### Crystals of three elements: calculated mean nearest-neighbour distance and maximum zone-centre phonon frequency without LO shift

For each of 14 crystals of three elements, the workflow calculated the mean nearest-neighbour distance and maximum zone-centre phonon frequency without LO shift with PET-OMat-S, using UPET. The results are collected in the following table.

```
crystal   structure  mean nearest-neighbour distance (Å)  max. phonon at Γ, no LO shift (cm⁻¹)
Li2MgTl     Heusler                                2.921                                 308.3
MgPt2W       P4/mmm                                2.791                                 277.0
HgPbS2        P-4m2                                2.684                                 227.1
MgZn2Ni      P4/mmm                                2.604                                 230.6
Mg2TeS       P6_3mc                                2.554                                 374.7
Ga3AlAs4      P-4m2                                2.488                                 365.9
MnFe4Co3         Pm                                2.449                                 308.8
Ti8Ge7C       F-43m                                2.365                                 578.1
HfTi2C3        Immm                                2.194                                 650.9
Ta5VC4        P-3m1                                2.153                                 658.8
Co3PbN        Pm-3m                                2.131                                 469.7
Ti2CrB2      P4/mbm                                2.125                                 716.6
VMoN2          Pmm2                                2.114                                 606.8
Hf3NbO8        Amm2                                2.071                                 663.0
```

Across the table, crystals with a higher maximum zone-centre phonon frequency without LO shift mostly have a smaller mean nearest-neighbour distance, although the link is not strict. The comparison between Li2MgTl and HgPbS2 departs from this pattern, since Li2MgTl has the higher maximum zone-centre phonon frequency without LO shift, 308.3 cm⁻¹ against 227.1 cm⁻¹, while its mean nearest-neighbour distance is larger, 2.921 Å against 2.684 Å.